## Crystals of space group Imm2: band gaps

The table lists the band gaps of 7 crystals of space group Imm2, calculated with LDA in VASP. Mean atomic masses are taken from the formulae, not from the calculations.

| crystal | band gap (eV) | mean atomic mass (u) |
|---|---|---|
| AlN | 2.8 | 20 |
| MgS | 3.4 | 28 |
| AlP | 1.4 | 29 |
| BeTe | 1.7 | 68 |
| InAs | 0.1 | 95 |
| GaSb | 0.1 | 96 |
| InSb | 0.0 | 118 |

MgS has the largest band gap (3.4 eV), while InSb has the smallest band gap (0.0 eV). Where the band gap is larger, the mean atomic mass is mostly lower. For MgS and AlN the order is different: MgS has the larger band gap (3.4 eV versus 2.8 eV), while its mean atomic mass (28 u) is higher than that of AlN (20 u).